Table of calculated work function and surface energy for films that contain aluminium

We calculated the work function and surface energy of 11 films that contain aluminium using PBEsol as implemented in Quantum ESPRESSO 7.5, and the results are collected in the following table.

```json
[
  {"crystal": "Al4Ag(10-11)", "crystal structure": "R-3m", "film": "5.0 Å", "work function (eV)": 4.434, "surface energy (J/m²)": 1.000},
  {"crystal": "Al4CuPt(101)", "crystal structure": "P4/mmm", "film": "13.4 Å", "work function (eV)": 4.342, "surface energy (J/m²)": 1.354},
  {"crystal": "NaAlGe(100)", "crystal structure": "P4/nmm", "film": "8.3 Å", "work function (eV)": 3.257, "surface energy (J/m²)": 0.640},
  {"crystal": "Sc4AlN5(100)", "crystal structure": "C2/m", "film": "13.5 Å", "work function (eV)": 3.251, "surface energy (J/m²)": 3.624},
  {"crystal": "AlGa2As2N(100)", "crystal structure": "I-4m2", "film": "7.5 Å", "work function (eV)": 4.750, "surface energy (J/m²)": 0.621},
  {"crystal": "Al3Ni(010)", "crystal structure": "P2_1/m", "film": "8.6 Å", "work function (eV)": 4.285, "surface energy (J/m²)": 1.301},
  {"crystal": "Al2Fe3Si3(100)", "crystal structure": "P-1", "film": "8.4 Å", "work function (eV)": 4.494, "surface energy (J/m²)": 2.843},
  {"crystal": "Al5Cd2(100)", "crystal structure": "I4/mmm", "film": "5.9 Å", "work function (eV)": 4.013, "surface energy (J/m²)": 0.781},
  {"crystal": "TiAl(001)", "crystal structure": "C2/m", "film": "8.6 Å", "work function (eV)": 3.841, "surface energy (J/m²)": 2.336},
  {"crystal": "Mn2AlB2(100)", "crystal structure": "Cmmm", "film": "8.6 Å", "work function (eV)": 4.620, "surface energy (J/m²)": 3.540},
  {"crystal": "AlNiCuAg(110)", "crystal structure": "P4mm", "film": "8.2 Å", "work function (eV)": 4.601, "surface energy (J/m²)": 1.506}
]
```

In this set of crystals, knowing the work function gives little indication of the surface energy. The work function of Mn2AlB2(100) (4.620 eV) is close to that of AlNiCuAg(110) (4.601 eV), yet the two differ markedly in surface energy, with 3.540 J/m² against 1.506 J/m². Of all entries, Sc4AlN5(100) shows the highest surface energy, 3.624 J/m², and AlGa2As2N(100) the lowest, 0.621 J/m².